# The density of states near the Fermi level and outward shift of the neighbours of point defects in crystals that contain zirconium, as calculated

Here are 16 point defects in crystals that contain zirconium with their density of states near the Fermi level and outward shift of the neighbours, calculated with PBE using Quantum ESPRESSO.

| crystal | crystal structure | defect | DOS within 0.4 eV of the Fermi level (states/eV per atom) | mean outward shift of neighbours (Å) |
|---|---|---|---|---|
| Zr | P6/mmm | Zr vacancy (14-fold site), cell of 35 atoms | 1.1 | 0.001 |
| ZrAs | P6_3/mmc | Zr vacancy, cell of 31 atoms | 0.4 | −0.082 |
| ZrTiNbN3 | I4mm | N vacancy (next to 4 Nb, 1 Ti and 1 Zr), −1% biaxial strain in the (001) plane, cell of 29 atoms | 0.4 | −0.062 |
| ZrTaC2 | P4/mmm | Ta vacancy, cell of 31 atoms | 0.2 | 0.119 |
| ZrHf3N4 | Pm-3m | Zr-on-Hf antisite, cell of 32 atoms | 0.3 | 0.037 |
| Zr2CN | P-3m1 | Zr vacancy (next to 3 C and 3 N), cell of 35 atoms | 0.3 | 0.142 |
| ZrW2 | cubic Laves | W vacancy, cell of 23 atoms | 0.8 | −0.072 |
| ZrOs2 | P6_3/mmc | Os vacancy (6-fold site), cell of 35 atoms | 0.9 | −0.048 |
| ZrHfW4 | F-43m | Zr-on-Hf antisite, cell of 24 atoms | 0.5 | 0.004 |
| Sr3Mg2Zr3 | P-4m2 | Mg vacancy (8-fold site), cell of 31 atoms | 1.5 | −0.129 |
| Zr2Ge2PCl | P4mm | Cl-on-Ge antisite, cell of 24 atoms | 0.4 | 0.078 |
| ZrRu | CsCl type | Ru-on-Zr antisite, cell of 32 atoms | 0.5 | 0.034 |
| ZrHfC2 | R-3m | C vacancy, cell of 27 atoms | 0.2 | 0.087 |
| Zr3TaC4 | R-3m | Zr vacancy (site 1 of 2), cell of 31 atoms | 0.3 | 0.079 |
| Zr2TiN3 | P-3m1 | Zr vacancy, cell of 23 atoms | 0.3 | 0.075 |
| ZrTi2N3 | P-3m1 | Ti-on-Zr antisite, cell of 24 atoms | 0.4 | −0.058 |

Looking at outward shift of the neighbours, the Zr vacancy in Zr2CN comes out highest at 0.142 Å and the Mg vacancy in Sr3Mg2Zr3 lowest at −0.129 Å. Where the density of states near the Fermi level is higher, the outward shift of the neighbours tends to be smaller. The Zr vacancy in Zr doesn't follow this. Its density of states near the Fermi level is higher than that of the Zr vacancy in ZrAs (1.1 states/eV per atom against 0.4 states/eV per atom), yet its outward shift of the neighbours, 0.001 Å, is larger than the −0.082 Å of the Zr vacancy in ZrAs. Comparing the Zr-on-Hf antisite in ZrHfW4 with the N vacancy in ZrTiNbN3 also breaks the pattern. With 0.5 states/eV per atom, the Zr-on-Hf antisite in ZrHfW4 has the higher density of states near the Fermi level of the two (against 0.4 states/eV per atom for the N vacancy in ZrTiNbN3), while its outward shift of the neighbours of 0.004 Å is larger than the −0.062 Å of the N vacancy in ZrTiNbN3. A mean outward shift of the neighbours of 0.107 Å holds for the 4 crystals that contain carbon, compared with −0.018 Å for the others.